Minimum direct gaps computed for a set of crystals that contain hydrogen

For this entry we calculated the minimum direct gaps of 6 crystals that contain hydrogen, using rSCAN as implemented in VASP. Keep in mind that the geometries were taken from a PBEsol relaxation done beforehand. We list the mean atomic mass for reference only, since it comes from the formula and not from the calculations.

```
crystal      structure  minimum direct gap (eV)  mean atomic mass (u)
CaLiSiHO4         P2_1                     5.93                  17.5
CaLiGeHO4         P2_1                     4.78                  23.1
KHS             Pmc2_1                     3.42                  24.1
CaLiSnHO4         P2_1                     3.29                  28.8
BaPbH6            R-3m                     1.70                  43.8
Cs2Pb2H3Br3       Pmm2                     1.29                  92.3
```

Of all the entries, CaLiSiHO4 has the largest minimum direct gap, at 5.93 eV, and Cs2Pb2H3Br3 has the smallest, at 1.29 eV. If one crystal has a greater minimum direct gap than another here, it has a smaller mean atomic mass, in every case. If we take only the 3 crystals that contain calcium, the minimum direct gap averages 4.67 eV. Over the remaining crystals it averages 2.14 eV.